## Films with (001) faces that contain iodine: calculated ionisation energy and mean nearest-neighbour distance

Calculated values of the ionisation energy and mean nearest-neighbour distance are reported for 6 films with (001) faces that contain iodine. GPAW was used throughout, with r2SCAN as the method.

```json
[
  {"crystal": "CsAg2I3(001)", "crystal structure": "–", "film": "12 Å, Ag at the surface", "ionisation energy (eV)": 6.68, "mean nearest-neighbour distance (Å)": 3.2056},
  {"crystal": "CsI3(001)", "crystal structure": "Pnma", "film": "15.1 Å", "ionisation energy (eV)": 6.24, "mean nearest-neighbour distance (Å)": 3.1611},
  {"crystal": "CsK2I3(001)", "crystal structure": "–", "film": "12 Å, K at the surface", "ionisation energy (eV)": 5.93, "mean nearest-neighbour distance (Å)": 3.6706},
  {"crystal": "NaI(001)", "crystal structure": "rock salt", "film": "12.8 Å", "ionisation energy (eV)": 6.27, "mean nearest-neighbour distance (Å)": 3.1899},
  {"crystal": "CsI(001)", "crystal structure": "rock salt", "film": "7.8 Å", "ionisation energy (eV)": 5.67, "mean nearest-neighbour distance (Å)": 3.8325},
  {"crystal": "CsRb2I3(001)", "crystal structure": "–", "film": "12 Å, Rb at the surface", "ionisation energy (eV)": 5.83, "mean nearest-neighbour distance (Å)": 3.7609}
]
```

In most cases, the ionisation energy is lower where the mean nearest-neighbour distance is larger. A deviation is observed for CsAg2I3(001) compared with CsI3(001). Its mean nearest-neighbour distance is larger (3.2056 Å against 3.1611 Å), but its ionisation energy (6.68 eV) is higher than that of CsI3(001) (6.24 eV). The lowest ionisation energy is obtained for CsI(001), with 5.67 eV, and the highest for CsAg2I3(001), with 6.68 eV.